**Crystals that contain germanium: lattice thermal conductivity at 300 K and transverse speed of sound**

For 6 crystals that contain germanium, lattice thermal conductivity at 300 K and transverse speed of sound were computed with the unnamed plane-wave code at the r2SCAN level and are collected below.

```
crystal     structure  lattice thermal conductivity at 300 K (W/(m K))  transverse speed of sound (km/s)
Si5Ge3          P-43m                                             87.8                               4.3
ZnCu2GeTe4      I-42m                                             10.2                               2.1
CdGeAs2         I-42d                                              7.5                               2.4
Si7Ge           P-43m                                             69.8                               5.0
SiGe             R-3m                                             65.0                               4.0
Si3Ge5          P-43m                                             67.8                               3.8
```

Where the lattice thermal conductivity at 300 K is higher, the transverse speed of sound is usually higher too. Compared with Si7Ge, Si5Ge3 has a higher lattice thermal conductivity at 300 K (87.8 W/(m K) versus 69.8 W/(m K)) and yet a lower transverse speed of sound (4.3 km/s versus 5.0 km/s). The highest transverse speed of sound in the table belongs to Si7Ge (5.0 km/s), the lowest to ZnCu2GeTe4 (2.1 km/s).